For 10 crystals that contain sodium, the minimum optical phonon frequency and longitudinal speed of sound were calculated with PBEsol in GPAW. The results follow.

\begin{tabular}{lrrr}
\hline
crystal & structure & min. optical phonon at Γ (cm⁻¹) & longitudinal speed of sound (km/s) \\
\hline
Cs2NaInF6 & Fm-3m & 70.9 & 3.650 \\
NaGaS2 & I4/mcm & 78.9 & 4.286 \\
NaSn2AsBr2 & P-6m2 & 46.2 & 3.201 \\
Na3AsSe4 & I-43m & 54.7 & 2.887 \\
NaLiS2 & C2/m & 117.5 & 5.196 \\
Na2Zn2SeC & P4mm & 71.7 & 3.730 \\
KNa2P & Heusler & 126.0 & 4.646 \\
NaPb & P4/mmm & 101.7 & 2.625 \\
Cs2NaLaCl6 & P4/mmm & -41.6 & 3.167 \\
Na2HCl & R-3m & 130.9 & 4.773 \\
\hline
\end{tabular}

- Crystals with a higher minimum optical phonon frequency tend to have a higher longitudinal speed of sound as well.
- The trend does not hold for NaPb against Cs2NaInF6. Although NaPb has a higher minimum optical phonon frequency, 101.7 cm⁻¹ compared with 70.9 cm⁻¹, its longitudinal speed of sound of 2.625 km/s is lower than the 3.650 km/s of Cs2NaInF6.
- At the two ends of the range in minimum optical phonon frequency stand Na2HCl, with 130.9 cm⁻¹, and Cs2NaLaCl6, with -41.6 cm⁻¹.

Some frequencies in the table are negative. These represent imaginary frequencies, and they indicate that the structure cannot remain stable in this form.